Band gaps across crystals that contain oxygen

The table below lists the band gaps of 8 crystals that contain oxygen, calculated with r2SCAN in VASP 6.6.1. All calculations start from structures that had already been relaxed with PBEsol. Unlike the other columns, the mean atomic mass is not computed but simply read off from the formula.

\begin{tabular}{lrr}
\hline
crystal & mean atomic mass (u) & band gap (eV) \\
\hline
NaCrO2 (R-3m) & 26.75 & 2.4 \\
MnInO3 (P6\_3/mmc) & 43.55 & 0.0 \\
BaSrMo2O6 (P4/mmm) & 51.28 & 0.0 \\
MgZn6O7 (C2/m) & 37.76 & 1.9 \\
K3NaTe2O8 (P-3m1) & 37.39 & 3.1 \\
MoPbO3 (cubic perovskite) & 70.23 & 0.0 \\
Ba2ScNbO6 (P4/mmm) & 50.85 & 0.9 \\
CoSnBi2O6 (R3) & 69.16 & 0.0 \\
\hline
\end{tabular}

As a rule, the band gap goes down as the mean atomic mass goes up, though not in every case. It does not hold for K3NaTe2O8 and NaCrO2. Here the crystal with the higher mean atomic mass, K3NaTe2O8 (37.39 u against 26.75 u), is also the one whose band gap is larger (3.1 eV against 2.4 eV).